9 crystals of space group P-42_1m that contain oxygen, each with its maximum atomic spin moment and lattice parameter a. The numbers come from my PBE+U calculations in VASP 6.6.1.

```
crystal     max. spin moment of an atom (μB)  a (Å)
Mg2CoGe2O7                              2.70  7.819
Ca2CoGe2O7                              2.69  8.055
Tl2CoP2O7                               2.73  8.073
Eu2MgSi2O7                              6.74  8.092
Sr2MnSi2O7                              4.59  8.227
Sr2CoGe2O7                              2.69  8.262
Sr2Co2SnO7                              2.94  8.351
Ba2CoGe2O7                              2.70  8.462
V2CdAg2O7                               0.00  8.803
```

- Eu2MgSi2O7 has the largest maximum atomic spin moment in the table, 6.74 μB. V2CdAg2O7 has the smallest, 0.00 μB.
- The lattice parameter a and the maximum atomic spin moment show no clear connection here.
- Ca2CoGe2O7 and Eu2MgSi2O7 have nearly the same lattice parameter a, 8.055 Å and 8.092 Å, but clearly different maximum atomic spin moments: 2.69 μB and 6.74 μB.